For 11 films with (11-20) faces, the table gives the electron affinity and mean nearest-neighbour distance as calculated with PBE in VASP.

| crystal | crystal structure | film | electron affinity (eV) | mean nearest-neighbour distance (Å) |
|---|---|---|---|---|
| HfZnSb2(11-20) | R3m | 4.5 Å | 4.38 | 2.714 |
| ZnCdSeS(11-20) | P3m1 | 8.2 Å | 4.09 | 2.397 |
| K2PtSi2(11-20) | P-3m1 | 8.6 Å | 3.54 | 2.665 |
| Zn2SeS(11-20) | R3m | 5.9 Å | 3.71 | 2.336 |
| ZnS(11-20) | P6_3mc | 9.6 Å | 3.66 | 2.308 |
| BP(11-20) | wurtzite | 11.2 Å | 4.51 | 1.926 |
| LuYO3(11-20) | P3m1 | 5.4 Å | 1.71 | 2.120 |
| SnPb4Se5(11-20) | R-3m | 8.7 Å | 3.65 | 2.861 |
| MgCd2Te3(11-20) | P3m1 | 7.0 Å | 3.69 | 2.796 |
| Mg4CdS5(11-20) | R3m | 6.1 Å | 3.37 | 2.412 |
| Ga3In2As5(11-20) | R3m | 8.4 Å | 3.99 | 2.513 |

In this table, the electron affinity and the mean nearest-neighbour distance show no clear relation. With an electron affinity of 3.71 eV for Zn2SeS(11-20) and 3.65 eV for SnPb4Se5(11-20), the two are close. Their mean nearest-neighbour distance is not: 2.336 Å and 2.861 Å.